We ran LDA calculations in PySCF for 11 crystals of space group P-6m2, and the table gives their densities of states near the Fermi level. Structural relaxation was done beforehand, with rVV10. The mean atomic mass is not a result of the calculations. It follows directly from the formula.

\begin{tabular}{lrr}
\hline
crystal & DOS within 0.2 eV of the Fermi level (states/eV per atom) & mean atomic mass (u) \\
\hline
NbWTe4 & 0.56 & 131 \\
ReMoTe4 & 0.63 & 132 \\
WMoP2Cl2 & 0.85 & 69 \\
NbWS4 & 0.44 & 67 \\
TaTeS & 1.10 & 114 \\
WMoBi2Cl2 & 1.06 & 128 \\
NbTeS & 1.15 & 84 \\
TiTeS & 0.77 & 69 \\
NbMoTe4 & 0.56 & 117 \\
NbWSe4 & 0.48 & 99 \\
ReMoS4 & 0.65 & 68 \\
\hline
\end{tabular}

Knowing the density of states near the Fermi level of a crystal in this table tells little about its mean atomic mass. NbTeS tops the table in density of states near the Fermi level with 1.15 states/eV per atom, while NbWS4 comes last with 0.44 states/eV per atom.